# Values of band gap, electron affinity and ionisation energy in a set of films with (11-20) faces

The table lists the band gap, electron affinity and ionisation energy of 9 films with (11-20) faces, calculated with optB88-vdW in SIESTA. Before the property calculations, each structure was relaxed with PBEsol.

| crystal | crystal structure | film | band gap (eV) | electron affinity (eV) | ionisation energy (eV) |
|---|---|---|---|---|---|
| MgSe(11-20) | wurtzite | 8.4 Å | 3.08 | 3.5 | 6.56 |
| AlBiO3(11-20) | R3c | 10.7 Å | 2.14 | 4.0 | 6.10 |
| Zn4CdTe2Se3(11-20) | R3m | 6.2 Å | 1.98 | 3.6 | 5.54 |
| AlIn2Sb2N(11-20) | P3m1 | 4.1 Å | 1.58 | 3.6 | 5.14 |
| ZnSiN2(11-20) | R3m | 7.6 Å | 1.33 | 4.3 | 5.60 |
| TlBiTeSe(11-20) | R3m | 4.4 Å | 1.27 | 3.6 | 4.87 |
| SrZrBi2(11-20) | R-3m | 4.3 Å | 0.79 | 3.3 | 4.04 |
| ZrSiC2(11-20) | R3m | 9.9 Å | 0.76 | 2.8 | 3.58 |
| GaInSbAs(11-20) | P3m1 | 6.5 Å | 0.69 | 4.4 | 5.07 |

A larger band gap mostly goes with a higher ionisation energy, though not in every case. SrZrBi2(11-20) runs against this trend: its band gap is larger than that of GaInSbAs(11-20) (0.79 eV against 0.69 eV), yet its ionisation energy is lower (4.04 eV against 5.07 eV).

For the 3 crystals that contain selenium, the mean band gap comes to 2.11 eV. The other crystals average 1.22 eV. Of all entries, MgSe(11-20) has the largest band gap, at 3.08 eV, and GaInSbAs(11-20) the smallest band gap, at 0.69 eV.